For 10 crystals of the CsCl type, the volume per atom and density were calculated with LDA using the unnamed code, and the results are collected in the following table. While the other quantities were calculated, the mean atomic mass is obtained simply from the formula.

| crystal | volume per atom (Å³) | mean atomic mass (u) | density (g/cm³) |
|---|---|---|---|
| CsCl | 31.3 | 84 | 4.47 |
| RbCl | 27.1 | 60 | 3.71 |
| KCl | 24.0 | 37 | 2.58 |
| NaCl | 19.1 | 29 | 2.54 |
| ZrZn | 17.3 | 78 | 7.50 |
| MgS | 16.5 | 28 | 2.84 |
| ZnAu | 14.8 | 131 | 14.69 |
| TiZn | 14.4 | 57 | 6.54 |
| MnRh | 12.9 | 79 | 10.18 |
| FeO | 8.6 | 36 | 6.97 |

- Among the crystals in the table, ZnAu has the highest density, at 14.69 g/cm³, and NaCl the lowest, at 2.54 g/cm³.
- A higher density usually goes together with a higher mean atomic mass in this table.
- The comparison of FeO with RbCl runs against this pattern. Although FeO has a higher density (6.97 g/cm³ versus 3.71 g/cm³), its mean atomic mass of 36 u is lower than that of RbCl (60 u).
- RbCl has heavier atoms than FeO, yet it is less dense. The reason is the volume per atom, which is 27.1 Å³ for RbCl against 8.6 Å³ for FeO.
- A clear trend appears in the series NaCl 2.54 g/cm³, KCl 2.58 g/cm³, RbCl 3.71 g/cm³, CsCl 4.47 g/cm³. Here a single element moves down its group, and the density becomes larger each time.
- If the table is divided into the 3 crystals that contain zinc and the others, the mean density of the two groups is 9.58 g/cm³ and 4.76 g/cm³ respectively.